# Calculated defect formation energy, gap between filled and empty levels and maximum shift of a host atom for oxygen interstitials

The table below holds defect formation energy, gap between filled and empty levels and maximum shift of a host atom for 7 oxygen interstitials. All values were calculated with r2SCAN+D3(BJ) using the unnamed plane-wave code.

| crystal | crystal structure | defect | defect formation energy (eV) | gap between filled and empty levels (eV) | max. shift of a host atom (Å) |
|---|---|---|---|---|---|
| In2Ge2O7 | Fd-3m | O interstitial, cell of 45 atoms | 2.2 | 2.4 | 0.9 |
| Ge3As2P | C2/m | O interstitial, cell of 37 atoms | -2.0 | 0.8 | 0.1 |
| Ga3InS4 | P3m1 | O interstitial, cell of 33 atoms | -2.5 | 1.9 | 0.5 |
| MgZnO2 | P3m1 | O interstitial, cell of 37 atoms | 1.7 | 2.2 | 0.8 |
| AlGa2Te3 | C2/m | O interstitial, cell of 37 atoms | -3.5 | 1.6 | 0.5 |
| GeO2 | P4_2/mnm | O interstitial, cell of 49 atoms | 6.9 | 2.7 | 0.6 |
| Se | P3_221 | O interstitial, cell of 28 atoms | -0.1 | 1.0 | 0.5 |

Of all entries, the O interstitial in GeO2 has the highest defect formation energy and the O interstitial in AlGa2Te3 the lowest (6.9 eV and -3.5 eV). Where the defect formation energy is higher, the gap between filled and empty levels is mostly larger too. The O interstitial in Ge3As2P vs the O interstitial in AlGa2Te3: the defect formation energy of the O interstitial in Ge3As2P is higher (-2.0 eV vs -3.5 eV), its gap between filled and empty levels smaller (0.8 eV vs 1.6 eV). Contrary to the trend. 3 crystals contain oxygen. Their mean defect formation energy is 3.6 eV, against -2.0 eV for the rest. Defect energies: neutral defects, atoms exchanged with the pure elements.